### Results for crystals that contain yttrium: band gaps

In the table below are the band gaps of 14 crystals that contain yttrium. These values were not taken from elsewhere but calculated by us with vdW-DF-cx in SIESTA. Structural relaxation had already been carried out with PBEsol before these values were calculated. No calculation stands behind the mean atomic mass, which we obtained from the formula of each crystal.

| crystal | structure | band gap (eV) | mean atomic mass (u) |
|---|---|---|---|
| Y2O3 | Pbcn | 4.30 | 45 |
| NaYAu5Ir5 | Cmm2 | 0.00 | 171 |
| LaYRu6B4 | P6/mmm | 0.00 | 73 |
| Y2Ge2O7 | C2/m | 4.07 | 40 |
| Y2Sc2AlN5 | Cm | 0.39 | 36 |
| YAlO3 | R-3 | 4.81 | 33 |
| NaYCu5Ir5 | Cmm2 | 0.00 | 116 |
| YNi2Pt3 | Cmmm | 0.00 | 132 |
| Y2Mn2O7 | Fd-3m | 1.08 | 36 |
| Y4AlGaIn4N10 | P2/m | 1.35 | 53 |
| LaYAl2O6 | I-42m | 3.64 | 38 |
| LaYSc2O6 | I-42m | 3.25 | 41 |
| NaYAg5Ir5 | Cmm2 | 0.00 | 134 |
| YNi5 | P6/mmm | 0.00 | 64 |

If we group together the 6 crystals that contain oxygen, their mean band gap comes to 3.52 eV, while the other crystals average 0.22 eV. There is a general tendency for the mean atomic mass to be lower where the band gap is larger, even if not every crystal follows it. Against this trend, Y2O3 combines a larger band gap than Y2Sc2AlN5 (4.30 eV versus 0.39 eV) with a mean atomic mass that is higher (45 u versus 36 u). The comparison of Y2Ge2O7 with Y2Mn2O7 also runs against the trend, since Y2Ge2O7 reaches a larger band gap (4.07 eV versus 1.08 eV) but its mean atomic mass (40 u) is higher than that of Y2Mn2O7 (36 u).

It should be kept in mind that these calculations say nothing about whether every crystal listed can be synthesised, and some are known only from theory.